Band gaps for a set of crystals of space group Amm2 that contain oxygen

The values of band gaps in this table are calculated, not measured. They come from PBE runs in GPAW for 15 crystals of space group Amm2 that contain oxygen. PBEsol was used for the preceding structure relaxation. The mean atomic mass is given for reference. It follows from the formula alone.

```
crystal,mean atomic mass (u),band gap (eV)
RuWO5,52.1,0.00
SrCa5GeSnO2,51.1,0.00
LiTiWO5,39.8,0.00
VPb2SbO6,68.3,0.00
W3MoO12,52.5,0.38
Ba2TaBiO6,76.1,0.48
TaPb2PO6,72.2,1.32
Li12Au4SO11,38.5,1.48
Sr2ScNbO6,40.9,1.64
ZrTiPb2O6,64.9,2.25
ZrHfSn2Pb4O12,76.4,2.37
Zr2AlTlO6,51.0,2.74
Sr2ZrTiO6,41.0,2.83
Zr3SnO8,43.4,3.11
Zr3HfO8,48.3,4.15
```

In this set, the mean atomic mass does not follow the band gap in any clear way.